The table lists the calculated band gap and volume per atom of 8 crystals that contain fluorine, obtained at the PBE level with VASP.

| crystal | structure | band gap (eV) | volume per atom (Å³) |
|---|---|---|---|
| Sc2H3F3 | P-4m2 | 3.3 | 15.88 |
| Bi3F | P4/mmm | 0.0 | 26.24 |
| Hf3Si2F | I4/mmm | 0.0 | 20.52 |
| TaCl3F | Immm | 0.0 | 26.38 |
| Sc2BF2 | P1 | 0.0 | 17.68 |
| ZnF2 | rutile | 3.5 | 12.24 |
| Na2BrF | R-3m | 3.1 | 19.75 |
| BF | Amm2 | 0.6 | 12.01 |

Where the band gap was larger, the volume per atom was usually smaller. One exception was Sc2H3F3 compared with BF. Its band gap was larger, at 3.3 eV versus 0.6 eV, but its volume per atom, at 15.88 Å³, was larger than the 12.01 Å³ of BF.